Volume per atom and lattice parameter c of crystals with the rutile structure

Calculated values only: volume per atom and lattice parameter c of 14 crystals with the rutile structure, obtained with UPET at the PET-OMat-S level.

```
crystal  volume per atom (Å³)  c (Å)
CaGe2                    32.8  6.091
CaSi2                    31.6  6.034
CaC2                     17.4  5.367
SnF2                     19.8  3.858
SnS2                     24.4  3.798
HfS2                     22.9  3.694
FeCl2                    21.1  3.565
VF2                      13.2  3.323
MoO2                     12.0  3.255
IrO2                     11.0  3.189
VS2                      17.6  3.177
MgO2                     12.2  3.144
GeO2                      9.8  2.904
ReO2                     11.0  2.705
```

The volume per atom ranges from 9.8 Å³ for GeO2 to 32.8 Å³ for CaGe2. In general, lattice parameter c and volume per atom go up together here, with a few departures. CaC2 and HfS2 go against this: CaC2 has the larger lattice parameter c (5.367 Å against 3.694 Å), yet its volume per atom is smaller, 17.4 Å³ against 22.9 Å³. Averaged over the 3 crystals that contain calcium, the volume per atom is 27.3 Å³, against 15.9 Å³ for the rest.